Below are calculated mean nearest-neighbour distance and density for 20 crystals with the rock-salt structure. Method: PET-OMat-S+D3(BJ), program: UPET.

```
crystal  mean nearest-neighbour distance (Å)  density (g/cm³)
KH                                     2.792              1.5
KCl                                    3.132              2.0
LiCl                                   2.513              2.2
LiF                                    1.995              2.7
NaF                                    2.311              2.8
NaBr                                   2.947              3.3
MgO                                    2.106              3.6
RbF                                    2.834              3.8
AlN                                    2.014              4.2
ScN                                    2.239              4.4
CsF                                    3.024              4.6
SrTe                                   3.312              4.9
BaSe                                   3.304              5.0
ZnS                                    2.515              5.1
BaTe                                   3.498              5.1
AgCl                                   2.752              5.7
BaO                                    2.785              5.9
YN                                     2.433              5.9
AgBr                                   2.864              6.6
LaN                                    2.632              7.0
```

The largest mean nearest-neighbour distance belongs to BaTe (3.498 Å), the smallest to LiF (1.995 Å). Within this table, knowing the density doesn't help much in guessing the mean nearest-neighbour distance.

Down one group: ScN 2.239 Å, YN 2.433 Å, LaN 2.632 Å. The mean nearest-neighbour distance increases at each step. BaSe and ZnS have nearly the same density (5.0 g/cm³ and 5.1 g/cm³) but clearly different values of mean nearest-neighbour distance: 3.304 Å and 2.515 Å.